# Elastic constant C11, maximum zone-centre phonon frequency without LO shift and elastic constant C13 of crystals that contain scandium

The elastic constant C11, maximum zone-centre phonon frequency without LO shift and elastic constant C13 given here for 10 crystals that contain scandium are calculated values, obtained with MACE-MPA-0 in MACE 0.3.16.

| crystal | structure | C11 (GPa) | max. phonon at Γ, no LO shift (cm⁻¹) | C13 (GPa) |
|---|---|---|---|---|
| ScInCdO4 | R3m | 191.98 | 540.4 | 80.62 |
| GdScO3 | P3m1 | 221.99 | 532.3 | 92.61 |
| ScGaAg2S4 | I-42m | 66.82 | 297.8 | 47.91 |
| Li2ScTaCo4 | R-3m | 218.91 | 471.0 | 83.59 |
| ScZn2Al3O8 | R-3m | 300.60 | 683.1 | 105.92 |
| ScCu2PS2 | I4/mmm | 111.98 | 323.6 | 47.40 |
| Sc2AlGaN4 | P3m1 | 245.59 | 701.5 | 115.29 |
| YScInN3 | I4mm | 330.65 | 562.8 | 101.43 |
| LiMg2Sc3In2 | P-4m2 | 105.81 | 286.7 | 42.76 |
| YScIn2O6 | R3 | 257.23 | 580.4 | 102.01 |

Among the crystals listed, Sc2AlGaN4 has the highest maximum zone-centre phonon frequency without LO shift, at 701.5 cm⁻¹, and LiMg2Sc3In2 the lowest, at 286.7 cm⁻¹. In most cases, the maximum zone-centre phonon frequency without LO shift is higher where the elastic constant C13 is higher. The tendency is not followed by GdScO3 and ScInCdO4. Although the elastic constant C13 of GdScO3 is higher (92.61 GPa against 80.62 GPa), its maximum zone-centre phonon frequency without LO shift is lower than that of ScInCdO4 (532.3 cm⁻¹ against 540.4 cm⁻¹). The mean maximum zone-centre phonon frequency without LO shift is 584.0 cm⁻¹ among the 4 crystals that contain oxygen and 440.6 cm⁻¹ among the others.